Results for films with (001) faces: density of states near the Fermi level and mean nearest-neighbour distance

The following 13 films with (001) faces were calculated with PBE in Quantum ESPRESSO 7.5. The table gives their density of states near the Fermi level and mean nearest-neighbour distance.

| crystal | crystal structure | film | DOS within 0.2 eV of the Fermi level (states/eV per atom) | mean nearest-neighbour distance (Å) |
|---|---|---|---|---|
| Ga3In3Bi4As2(001) | – | 15 Å, As at the surface | 0.389 | 2.932 |
| Ni2CuSn(001) | Cmcm | 6.5 Å | 0.611 | 2.571 |
| TiMo(001) | – | 10 Å, Ti at the surface | 1.343 | 2.567 |
| TiTaSi4(001) | – | 9 Å, Ta at the surface | 0.705 | 2.556 |
| NbPdSi(001) | Pnma | 15.0 Å | 0.694 | 2.524 |
| ZrSi2(001) | Cmcm | 3.7 Å | 0.556 | 2.491 |
| Fe2Ni3(001) | Immm | 12.7 Å | 0.973 | 2.468 |
| In2B(001) | Pnnm | 9.5 Å | 0.425 | 2.323 |
| CoNi2Si6(001) | Immm | 22.9 Å | 0.181 | 2.318 |
| ScN(001) | rock salt | 15.8 Å | 0.014 | 2.218 |
| Sc5PN4(001) | I4/m | 7.1 Å | 0.023 | 2.213 |
| HfTiC2(001) | – | 9 Å, Hf at the surface | 0.189 | 2.151 |
| TiC(001) | rock salt | 8.7 Å | 0.163 | 2.122 |

There is a positive tendency: where the mean nearest-neighbour distance is larger, the density of states near the Fermi level is usually higher. The tendency does not hold for Ga3In3Bi4As2(001) and Fe2Ni3(001). Although Ga3In3Bi4As2(001) has a larger mean nearest-neighbour distance (2.932 Å against 2.468 Å), its density of states near the Fermi level is lower (0.389 states/eV per atom against 0.973 states/eV per atom). With mean nearest-neighbour distance values of 2.567 Å and 2.556 Å, TiMo(001) and TiTaSi4(001) are close in mean nearest-neighbour distance. Their density of states near the Fermi level values, 1.343 states/eV per atom and 0.705 states/eV per atom, are not.